# Crystals of space group Pmma: density, formation energy, mean nearest-neighbour distance and band gap

What follows is a table of density, formation energy, mean nearest-neighbour distance and band gap for 9 crystals of space group Pmma, computed with rVV10 in the unnamed code.

| crystal | density (g/cm³) | formation energy (eV/atom) | mean nearest-neighbour distance (Å) | band gap (eV) |
|---|---|---|---|---|
| ThCaBr6 | 5.28 | -2.14 | 3.0079 | 2.09 |
| CaHfBr6 | 5.24 | -1.79 | 2.8436 | 1.02 |
| ZrPbCl6 | 3.81 | -1.47 | 2.6894 | 0.00 |
| TiPbCl6 | 3.64 | -1.33 | 2.6176 | 0.00 |
| ZnSnO2 | 4.91 | -1.26 | 2.0885 | 0.00 |
| SnPbCl6 | 3.85 | -0.95 | 2.7323 | 0.00 |
| ScBN2 | 3.35 | -0.90 | 1.6155 | 0.49 |
| ZnCuO2 | 5.01 | -0.82 | 1.9802 | 0.00 |
| WMoTe4 | 8.22 | -0.08 | 2.7660 | 0.75 |

ThCaBr6 has the largest mean nearest-neighbour distance in the table, at 3.0079 Å. The smallest mean nearest-neighbour distance belongs to ScBN2, at 1.6155 Å. As a rough guide, the crystals whose density is higher are mostly also the ones whose mean nearest-neighbour distance is larger. Compare ZnCuO2 with ZrPbCl6: the density is 5.01 g/cm³ for ZnCuO2 and 3.81 g/cm³ for ZrPbCl6, so ZnCuO2 has the higher density. Even so, its mean nearest-neighbour distance of 1.9802 Å is smaller than the 2.6894 Å of ZrPbCl6.